**Results for crystals of three elements: minimum direct gap and shortest interatomic distance**

This table holds calculated minimum direct gap and shortest interatomic distance for 16 crystals of three elements, obtained with PBE in the unnamed plane-wave code.

| crystal | structure | minimum direct gap (eV) | shortest distance (Å) |
|---|---|---|---|
| TlBiS2 | R-3m | 0.5 | 2.866 |
| CuCrO2 | R-3m | 1.3 | 1.856 |
| Ge2Sb2Te5 | P-3m1 | 0.6 | 3.000 |
| LiNbO3 | R-3c | 2.6 | 1.987 |
| KZnF3 | cubic perovskite | 5.2 | 2.064 |
| BiVO4 | I4_1/a | 2.3 | 1.736 |
| LuCuSe2 | R-3m | 1.6 | 2.719 |
| KSrCl3 | cubic perovskite | 4.7 | 2.838 |
| MgAl2O4 | spinel | 5.1 | 1.938 |
| LaAlO3 | R-3c | 4.1 | 1.922 |
| LiNbO3 | R3c | 3.6 | 1.884 |
| BaTiO3 | Amm2 | 2.9 | 1.845 |
| TlSnCl3 | cubic perovskite | 0.9 | 2.789 |
| BiOF | P4/nmm | 3.1 | 2.302 |
| K2PtC2 | P-3m1 | 1.0 | 1.275 |
| NaYS2 | R-3m | 3.1 | 2.753 |

- The shortest interatomic distance ranged from 1.275 Å for K2PtC2 to 3.000 Å for Ge2Sb2Te5.
- In this set, the shortest interatomic distance did not follow the minimum direct gap in any recognisable pattern.
- Across the table, the 8 crystals that contain oxygen had a mean shortest interatomic distance of 1.934 Å, and the others one of 2.538 Å.